# Calculated formation energy and volume per atom of crystals of two elements

The following table collects formation energy and volume per atom for 7 crystals of two elements. These are calculated values, obtained with SevenNet-0 using SevenNet. The mean atomic mass in the table is not a result of the calculations. It follows directly from the formula.

| crystal | formation energy (eV/atom) | volume per atom (Å³) | mean atomic mass (u) |
|---|---|---|---|
| Ge11C (P3m1) | 0.22 | 21.355 | 67.6 |
| Ni3Cu (I4/mmm) | 0.02 | 11.026 | 59.9 |
| NaAg (CsCl type) | −0.01 | 22.587 | 65.4 |
| IrMo (P-3m1) | −0.07 | 15.250 | 144.1 |
| V2Co (I4/mcm) | −0.10 | 12.698 | 53.6 |
| TaBe12 (I4/mmm) | −0.15 | 8.659 | 22.2 |
| MnB (Pnma) | −0.47 | 8.334 | 32.9 |

The formation energy of Ge11C, 0.22 eV/atom, is the highest in the table, while that of MnB, −0.47 eV/atom, is the lowest. Crystals with a higher mean atomic mass tend to have a higher formation energy as well. The tendency is not without exceptions. Compare IrMo with Ni3Cu: the mean atomic mass of IrMo, 144.1 u, is higher than the 59.9 u of Ni3Cu, and yet the formation energy of IrMo, −0.07 eV/atom, is lower than that of Ni3Cu, 0.02 eV/atom.